**Point defects in crystals that contain germanium compared by distance to the site's neighbours and substitution energy**

The table lists distance to the site's neighbours and substitution energy for 11 point defects in crystals that contain germanium, calculated at the PBEsol level with GPAW 26.7.0.

```
crystal     crystal structure                                                             defect  mean distance to neighbours (Å)  substitution energy (eV)
NbGeSb                 P4/nmm                                         Pb-doped, cell of 24 atoms                             3.06                     0.849
Ge3As4                  I-43d                                         Ce-doped, cell of 28 atoms                             2.85                    -2.308
Hf3Ge2                 P4/mbm                                         Al-doped, cell of 30 atoms                             2.78                     1.074
ZrPtGe           half-Heusler                                         Lu-doped, cell of 24 atoms                             2.72                     0.521
CdCuGe                   Ima2                                         As-doped, cell of 24 atoms                             2.62                    -0.022
Si2Ge3Sn                   Cm                                         In-doped, cell of 24 atoms                             2.56                     0.318
Ge                        R-3                                         Al-doped, cell of 32 atoms                             2.51                     0.174
Si3Ge2SnC2               Pmm2  As-doped, +3% biaxial strain in the (001) plane, cell of 32 atoms                             2.46                    -0.159
Si3Ge                    C2/m                                         Al-doped, cell of 32 atoms                             2.44                     0.819
Si4GeC                   P3m1                                         Sb-doped, cell of 24 atoms                             2.41                     0.630
Si4GeC3                  Pmm2                                         Al-doped, cell of 32 atoms                             2.02                    -1.034
```

Among these crystals, Al-doped Hf3Ge2 shows the highest substitution energy and Ce-doped Ge3As4 the lowest, with 1.074 eV and -2.308 eV. Across the table, the substitution energy gives little indication of the distance to the site's neighbours. Defect energies are for neutral defects, with atoms exchanged with the pure elements.